For 18 crystals of space group Ia-3, the mean nearest-neighbour distance and density given below were obtained from MACE-MPA-0 calculations carried out in MACE 0.3.16. The mean atomic mass is not a result of the calculations but follows directly from the chemical formula.

| crystal | mean nearest-neighbour distance (Å) | mean atomic mass (u) | density (g/cm³) |
|---|---|---|---|
| Cd3P2 | 2.5852 | 79.8 | 5.4 |
| Zn3As2 | 2.4967 | 69.2 | 5.4 |
| In2S3 | 2.6110 | 65.2 | 4.6 |
| Sc2O3 | 2.1045 | 27.6 | 3.8 |
| Zn3P2 | 2.3897 | 51.6 | 4.5 |
| C | 1.4576 | 12.0 | 3.6 |
| Mg3P2 | 2.5297 | 27.0 | 2.1 |
| Ga2O3 | 1.9656 | 37.5 | 6.0 |
| Al2O3 | 1.8742 | 20.4 | 3.8 |
| In2Se3 | 2.7197 | 93.3 | 5.6 |
| Mg3As2 | 2.6286 | 44.6 | 3.1 |
| Gd2O3 | 2.3058 | 72.5 | 7.5 |
| Ge | 2.4852 | 72.6 | 5.6 |
| Sn | 2.8733 | 118.7 | 6.0 |
| Si | 2.3301 | 28.1 | 2.5 |
| In2O3 | 2.1686 | 55.5 | 6.8 |
| Be3P2 | 2.1718 | 17.8 | 2.2 |
| Cd3As2 | 2.6913 | 97.4 | 6.0 |

A larger mean nearest-neighbour distance is, for most entries, accompanied by a higher mean atomic mass. This does not apply to every pair. Mg3P2 has a larger mean nearest-neighbour distance than In2O3 (2.5297 Å and 2.1686 Å) and nevertheless a lower mean atomic mass (27.0 u and 55.5 u).